What we had here were 19 point defects in crystals that contain tungsten, and for each of them we calculated the density of states near the Fermi level, distance to the site's neighbours and change in volume per atom with r2SCAN+rVV10, using the unnamed plane-wave code.

```
crystal      crystal structure                                                              defect  DOS within 0.4 eV of the Fermi level (states/eV per atom)  mean distance to neighbours (Å)  change in volume (%)
NbWSe4                   P-6m2                                                              25% Cl                                                        0.7                            2.582                  −3.3
ReW6                      C2/m                                                             16.7% V                                                        0.5                            2.685                  −2.4
TaWMo2S8                  Pmm2                                          Cl-doped, cell of 24 atoms                                                        0.3                            2.488                  −1.5
NbWTe2Se2                P-6m2                                                              25% Sb                                                        0.4                            2.967                  −1.4
Hf3WSe8                   Pmm2                                          As-doped, cell of 24 atoms                                                        0.4                            2.620                  −1.3
TaW3Te4Se4                P3m1                                          Br-doped, cell of 36 atoms                                                        0.4                            2.621                  −0.8
Nb4WMo3                 P4/mmm                                          Mn-doped, cell of 32 atoms                                                        0.7                            2.743                  −0.8
Nb2W                     P-3m1  Mn-doped, +1% biaxial strain in the (0001) plane, cell of 27 atoms                                                        0.8                            2.766                  −0.5
Ir3W                  P6_3/mmc                                          Ru-doped, cell of 24 atoms                                                        0.5                            2.716                  −0.2
W2C                      P-31m                                          Ti-doped, cell of 27 atoms                                                        0.5                            2.105                  −0.1
Ta2W3Si8Ge2               Fmm2                                                            16.7% Ga                                                        0.2                            2.666                   0.0
Al2WMo5                  P-4m2                                          Ti-doped, cell of 32 atoms                                                        0.4                            2.872                   0.1
TaWN2                     Pmm2                                                             8.33% C                                                        0.3                            2.189                   0.2
WMoN2                     P3m1                                           O-doped, cell of 32 atoms                                                        0.4                            2.219                   0.3
WC                     WC type                                           F-doped, cell of 36 atoms                                                        0.2                            2.282                   0.8
NbW3Se8                  P-6m2                                           I-doped, cell of 36 atoms                                                        0.3                            2.804                   0.8
ReW3SeS7                  P3m1                                          Te-doped, cell of 36 atoms                                                        0.2                            2.709                   2.0
WSi2                    I4/mmm                                          Ca-doped, cell of 27 atoms                                                        0.2                            2.715                   3.5
TaWO4                     Cmmm                                                            12.5% Br                                                        0.4                            2.657                  19.6
```

Knowing the density of states near the Fermi level of a crystal in this set told us little about its distance to the site's neighbours. The 5 crystals that contain niobium had a mean distance to the site's neighbours of 2.772 Å, compared with 2.539 Å for the others.